Maximum shift of a host atom and density of states near the Fermi level in a set of point defects in crystals that contain tin

GPAW 26.7.0 was used with PBEsol for all entries. The table holds maximum shift of a host atom and density of states near the Fermi level. It covers 8 point defects in crystals that contain tin.

| crystal | crystal structure | defect | max. shift of a host atom (Å) | DOS within 0.4 eV of the Fermi level (states/eV per atom) |
|---|---|---|---|---|
| AlCu2Sn | P-6m2 | Cu-on-Al antisite, cell of 32 atoms | 0.02 | 0.363 |
| Si2Ge3Sn | P3m1 | Si-on-Ge antisite (next to 3 Si and 1 Sn), cell of 24 atoms | 0.04 | 0.099 |
| Ta6GeSn | Pm-3 | Ge vacancy, cell of 31 atoms | 0.07 | 0.990 |
| Ge3Sn | P-4m2 | Sn-on-Ge antisite (next to 4 Ge), cell of 32 atoms | 0.13 | 0.066 |
| GeSn2C | R3m | Sn-on-Ge antisite, cell of 28 atoms | 0.15 | 0.233 |
| MgCu4Sn | F-43m | Mg vacancy, cell of 23 atoms | 0.18 | 0.332 |
| Si4Ge3Sn2C3 | P3m1 | Sn-on-Si antisite (site 1 of 4), cell of 36 atoms | 0.18 | 0.134 |
| Si4Ge4SnC | Cm | Si vacancy (site 4 of 4), cell of 29 atoms | 1.63 | 0.251 |

The top value of the density of states near the Fermi level belongs to the Ge vacancy in Ta6GeSn: 0.990 states/eV per atom. The bottom value belongs to the Sn-on-Ge antisite in Ge3Sn: 0.066 states/eV per atom. Sort the crystals by maximum shift of a host atom. The density of states near the Fermi level then shows no clear order.